# Computed mean nearest-neighbour distance, density of states near the Fermi level and density of states at the Fermi level of selected crystals that contain selenium

The table below gives the mean nearest-neighbour distance, density of states near the Fermi level and density of states at the Fermi level of 7 crystals that contain selenium, which I calculated with PBE+D3(BJ) in GPAW. Note on the table: the mean atomic mass is taken from the formula and is not a calculated quantity.

| crystal | structure | mean nearest-neighbour distance (Å) | DOS within 0.2 eV of the Fermi level (states/eV per atom) | DOS at the Fermi level (states/eV per atom) | mean atomic mass (u) |
|---|---|---|---|---|---|
| TaMoSe4 | Cm | 2.5497 | 0.530 | 0.5 | 99 |
| ReMoSe2S2 | P3m1 | 2.4371 | 0.483 | 0.5 | 84 |
| NbWSe2S2 | P-6m2 | 2.4990 | 0.473 | 0.5 | 83 |
| TiSnSe4 | P2/m | 2.5948 | 0.292 | 0.3 | 80 |
| GaAsTeSe2 | R3m | 2.6705 | 0.162 | 0.1 | 86 |
| HfWSeS3 | P3m1 | 2.4985 | 0.150 | 0.2 | 90 |
| PtSnSe4 | C2/m | 2.5635 | 0.135 | 0.1 | 105 |

At the top end of density of states near the Fermi level is TaMoSe4 with 0.530 states/eV per atom. At the bottom end is PtSnSe4 with 0.135 states/eV per atom. On the whole, the density of states near the Fermi level rises with the density of states at the Fermi level, though not for every pair. The tendency does not hold for HfWSeS3 and GaAsTeSe2. Although HfWSeS3 has the higher density of states at the Fermi level, 0.2 states/eV per atom compared with 0.1 states/eV per atom, its density of states near the Fermi level of 0.150 states/eV per atom is lower than the 0.162 states/eV per atom of GaAsTeSe2.